### The density, band gap and maximum zone-centre phonon frequency without LO shift of crystals that contain caesium

Listed below are 10 crystals that contain caesium together with their density, band gap and maximum zone-centre phonon frequency without LO shift, as calculated in GPAW at the PBE level.

| crystal | structure | density (g/cm³) | band gap (eV) | max. phonon at Γ, no LO shift (cm⁻¹) |
|---|---|---|---|---|
| Cs2RbYF6 | Fm-3m | 3.9 | 6.25 | 464 |
| Cs2ClF | R-3m | 3.7 | 4.94 | 165 |
| CsBr | rock salt | 3.5 | 4.27 | 64 |
| CsBr | CsCl type | 4.2 | 4.25 | 55 |
| CsLiBrCl | R3m | 3.4 | 4.22 | 234 |
| CsRb3Br2F2 | I4/mmm | 3.3 | 4.15 | 128 |
| CsRb3H2Br2 | I4/mmm | 2.9 | 2.79 | 374 |
| Cs4SnS4 | P-43m | 3.6 | 2.17 | 308 |
| Cs2NaFeF6 | Fm-3m | 4.3 | 1.72 | 459 |
| CsReSe4 | I4_1/amd | 4.3 | 0.58 | 325 |

Across the table, the maximum zone-centre phonon frequency without LO shift does not follow the density in any clear way.